Worked example: density and volume per atom of crystals of space group Pm-3m

The following table contains calculated values of density and volume per atom for 11 crystals of space group Pm-3m. The calculations were carried out in the unnamed code with PBE. The mean atomic mass is not calculated in the same way as the other columns. It is obtained from the formula alone.

| crystal | mean atomic mass (u) | density (g/cm³) | volume per atom (Å³) |
|---|---|---|---|
| Sc4Be | 37.77 | 2.7 | 24 |
| Al3N2 | 21.79 | 2.9 | 13 |
| Sr3HfNb | 106.85 | 4.6 | 38 |
| GaAs4 | 73.88 | 4.9 | 25 |
| YGe3Sb | 85.71 | 5.0 | 28 |
| PdGe3F4 | 50.04 | 5.2 | 16 |
| As5Te3 | 94.68 | 6.3 | 25 |
| Te | 127.60 | 6.5 | 33 |
| Ag4Sn | 110.04 | 6.5 | 28 |
| Yb | 173.05 | 7.4 | 39 |
| Ir4Mo | 172.97 | 13.7 | 21 |

The lowest density in this set, 2.7 g/cm³, belongs to Sc4Be, and the highest density, 13.7 g/cm³, belongs to Ir4Mo. When the crystals are compared in pairs, the one with the higher density usually also has the higher mean atomic mass.

Not all crystals follow the trend, as PdGe3F4 and Sr3HfNb show. The density is higher for PdGe3F4 (5.2 g/cm³ versus 4.6 g/cm³), but the mean atomic mass of PdGe3F4, 50.04 u, is lower than that of Sr3HfNb, 106.85 u. In Sr3HfNb the atoms are heavier than in PdGe3F4, yet the density is lower. This is because the volume per atom of Sr3HfNb, 38 Å³, is greater than that of PdGe3F4, 16 Å³.

The densities given by PBE are usually slightly too low, because the volumes it gives are usually slightly larger than measured.